We calculated the density, minimum optical phonon frequency and volume per atom of 13 crystals that contain silver with SevenNet-0, using SevenNet, and collect the values below. The mean atomic mass listed here is derived from the formula rather than calculated.

```
crystal	density (g/cm³)	min. optical phonon at Γ (cm⁻¹)	volume per atom (Å³)	mean atomic mass (u)
NiAg (P4/mmm)	9.741	132.7	14.20	83.3
Cu4Ag5 (I4/mmm)	9.540	51.8	15.35	88.2
InNiCuAg (Pmmm)	9.377	69.5	15.27	86.2
TiCu2Ag (F-43m)	8.011	86.6	14.66	70.7
ZrAlCuAg (P4mm)	7.201	104.0	16.70	72.4
Ag4Te6CO (P-62m)	6.636	-266.0	25.55	102.1
PrAl2Ag2 (P4/nmm)	6.505	45.3	20.96	82.1
NaAgSn (P6_3/mmc)	6.176	31.8	22.37	83.2
Zr2AgSbO6 (P4/mmm)	6.016	-266.4	14.02	50.8
Mg2CuAgAs2 (P-4m2)	5.644	49.2	18.14	61.6
Ag2GeTeS2 (Imm2)	5.118	22.4	25.96	80.0
CdAg2GeSe2S2 (Fmm2)	5.059	34.6	25.56	77.9
LiAgO (P-42m)	4.708	28.3	15.38	43.6
```

At the top of the minimum optical phonon frequency range stands NiAg with 132.7 cm⁻¹. At the bottom stands Zr2AgSbO6 with -266.4 cm⁻¹. As the minimum optical phonon frequency grows, the density tends to grow with it, though not in every case.

Compare Mg2CuAgAs2 and Ag4Te6CO: the minimum optical phonon frequency is 49.2 cm⁻¹ for Mg2CuAgAs2 and -266.0 cm⁻¹ for Ag4Te6CO, while the density is 5.644 g/cm³ and 6.636 g/cm³. Against the tendency, the density of Mg2CuAgAs2 is lower. The 3 crystals that contain oxygen have a mean minimum optical phonon frequency of -168.0 cm⁻¹, the others one of 62.8 cm⁻¹. In the phonon table, imaginary frequencies are written as negative numbers. Their presence means that this form of the structure is not stable.